The table below gives the bulk modulus, volume per atom and elastic constant C33 of 9 crystals that contain germanium, calculated with LDA in CP2K.

| crystal | bulk modulus (GPa) | volume per atom (Å³) | C33 (GPa) |
|---|---|---|---|
| Si5Ge3Sn2 (R3m) | 71.60 | 22.5 | 145.25 |
| SiGe (P-3m1) | 85.35 | 20.6 | 200.16 |
| Ge3C (P-4m2) | 115.19 | 16.1 | 196.17 |
| Ge3C (P3m1) | 104.86 | 16.2 | 262.07 |
| Ge2Sn (P3m1) | 59.98 | 25.5 | 128.55 |
| GeSnTe4 (P-3m1) | 56.64 | 28.3 | 77.68 |
| GeBi2Te2Se2 (R3m) | 44.30 | 28.2 | 54.47 |
| Ge3Sn (P-4m2) | 62.55 | 24.5 | 105.84 |
| Cr3Ge2 (P-6m2) | 211.41 | 13.0 | 397.12 |

In terms of volume per atom, GeSnTe4 (28.3 Å³) and Cr3Ge2 (13.0 Å³) mark the two ends of the range. There is a general tendency for the bulk modulus to be lower where the volume per atom is larger, although the pattern is not strict. One departure from the trend involves GeSnTe4 and GeBi2Te2Se2. The volume per atom is 28.3 Å³ for GeSnTe4 and 28.2 Å³ for GeBi2Te2Se2, whereas the bulk modulus is 56.64 GPa and 44.30 GPa respectively, so the bulk modulus of GeSnTe4 is higher despite its larger volume per atom. The 4 crystals that contain tin have a mean volume per atom of 25.2 Å³, against 18.8 Å³ for the rest.